## Comparing change in volume per atom and distance to the site's neighbours across point defects in crystals that contain arsenic

This table gives calculated change in volume per atom and distance to the site's neighbours for 10 point defects in crystals that contain arsenic. All values come from CHGNet 0.3.0+D3(BJ) calculations that we run in the chgnet package.

| crystal | crystal structure | defect | change in volume (%) | mean distance to neighbours (Å) |
|---|---|---|---|---|
| Al2GaAs3 | I-4m2 | 16.7% S | -1.989 | 2.395 |
| Al2GaInSb2As2 | Pm | Cd-doped, +1.2% biaxial strain in the (001) plane, cell of 32 atoms | 0.257 | 2.741 |
| In2AsP | P-4m2 | C-doped, cell of 32 atoms | -2.732 | 2.184 |
| Ga2SbAs | P-4m2 | Te-doped, cell of 32 atoms | 1.997 | 2.734 |
| GaInAs2 | R3m | Sn-doped, cell of 28 atoms | 1.091 | 2.732 |
| GaIn3As4 | P-43m | Fe-doped, cell of 32 atoms | -1.216 | 2.296 |
| In4AsP3 | P-43m | N-doped, cell of 32 atoms | -3.586 | 2.167 |
| Ga8As7P | Pm | 12.5% Ge | 0.644 | 2.471 |
| Al2Ga4As3P3 | Cm | Si-doped, cell of 36 atoms | 0.454 | 2.405 |
| Ga5InAs6 | Cm | 10% Fe | -0.901 | 2.237 |

At 2.741 Å, the distance to the site's neighbours of Cd-doped Al2GaInSb2As2 is the largest distance to the site's neighbours in the table. The smallest distance to the site's neighbours belongs to N-doped In4AsP3, with 2.167 Å. The distance to the site's neighbours and the change in volume per atom mostly rise together: a larger distance to the site's neighbours usually comes with a larger change in volume per atom. The trend breaks for Al2GaAs3 with 16.7% S and Ga5InAs6 with 10% Fe. Although the distance to the site's neighbours of Al2GaAs3 with 16.7% S is larger (2.395 Å, compared with 2.237 Å for Ga5InAs6 with 10% Fe), the change in volume per atom of Al2GaAs3 with 16.7% S is smaller (-1.989 %, compared with -0.901 %). The same happens with Cd-doped Al2GaInSb2As2 and Sn-doped GaInAs2. Cd-doped Al2GaInSb2As2 has the larger distance to the site's neighbours, at 2.741 Å compared with 2.732 Å for Sn-doped GaInAs2, but its change in volume per atom is smaller, at 0.257 % against 1.091 %. Al2GaAs3 with 16.7% S and Si-doped Al2Ga4As3P3 have nearly the same distance to the site's neighbours (2.395 Å and 2.405 Å), but their changes in volume per atom differ clearly (-1.989 % and 0.454 %). The mean distance to the site's neighbours is 2.307 Å for the 4 crystals that contain phosphorus, compared with 2.522 Å for the rest of the table.